Below, the mean nearest-neighbour distance and longitudinal speed of sound are listed for 17 crystals that contain zinc. These values were obtained from calculations with PET-OMat-S in UPET 0.3.1.

| crystal | structure | mean nearest-neighbour distance (Å) | longitudinal speed of sound (km/s) |
|---|---|---|---|
| Mg3Zn2Cd5Se4S6 | P1 | 2.49 | 4.3 |
| ZnCd2HgSe2S2 | Pm | 2.53 | 3.6 |
| Zn5HgS6 | Pm | 2.37 | 4.7 |
| ZnNiPt2 | C2/m | 2.66 | 4.3 |
| Zn2HgTe2Se | I-4m2 | 2.64 | 3.3 |
| ZnNiCuPt | Pmm2 | 2.59 | 4.4 |
| ZnCd2CuO4 | P3m1 | 2.07 | 4.6 |
| ZnSe | rock salt | 2.69 | 4.4 |
| MgZnSiGeN4 | P1 | 1.86 | 8.1 |
| CaZn2CdO4 | Amm2 | 2.06 | 5.1 |
| MgZnCd2Te4 | Ama2 | 2.76 | 3.3 |
| MgZn3C4N8 | C2 | 1.43 | 5.7 |
| Mg3ZnTe2SeS | Pm | 2.56 | 4.1 |
| Zn2Hg2TeS3 | P3m1 | 2.49 | 3.4 |
| TiZnO3 | R-3 | 1.92 | 6.8 |
| MgZnTe2 | P-4m2 | 2.72 | 3.7 |
| Zn3CdHgS5 | R3m | 2.40 | 4.3 |

The longitudinal speed of sound and the mean nearest-neighbour distance broadly run in opposite directions: the crystals with a higher longitudinal speed of sound mostly have a smaller mean nearest-neighbour distance. This does not hold for ZnSe and Zn2Hg2TeS3. The longitudinal speed of sound of ZnSe is higher (4.4 km/s against 3.4 km/s), but its mean nearest-neighbour distance is larger, at 2.69 Å against 2.49 Å. Of all crystals listed, MgZnCd2Te4 has the largest mean nearest-neighbour distance, at 2.76 Å, and MgZn3C4N8 the smallest, at 1.43 Å.